This section turns to 13 crystals that contain aluminium, whose bulk modulus and minimum optical phonon frequency were computed with PBEsol as implemented in VASP and are listed in the table that follows.

```
crystal	structure	bulk modulus (GPa)	min. optical phonon at Γ (cm⁻¹)
AlGa2InSb4	Amm2	49.0	31.3
Al2GaInSb4	Pmm2	50.5	41.0
AlAgAs2P2	C2	58.5	41.3
Al2BiAs	P3m1	54.2	41.3
Al3InSb4	P-43m	51.0	46.4
AlTlPN	Pmc2_1	94.8	49.4
AlIn2AsP2	I-4m2	69.0	55.3
Al2GaSb2P	Cm	62.1	58.3
ZnAlAsS	R3m	72.3	69.3
Hf2Al3Ir	R-3m	163.8	88.8
Al3AsP2	I-4m2	81.8	101.8
TiAlCu2	Heusler	148.3	146.0
YAl2	cubic Laves	84.3	159.1
```

Looking across the table, the minimum optical phonon frequency is mostly higher where the bulk modulus is higher, even if this does not hold for every pair of crystals. The comparison between AlTlPN and ZnAlAsS does not fit this picture. The bulk modulus of AlTlPN is 94.8 GPa, higher than the 72.3 GPa of ZnAlAsS, but the minimum optical phonon frequency of AlTlPN is lower, at 49.4 cm⁻¹ compared with 69.3 cm⁻¹.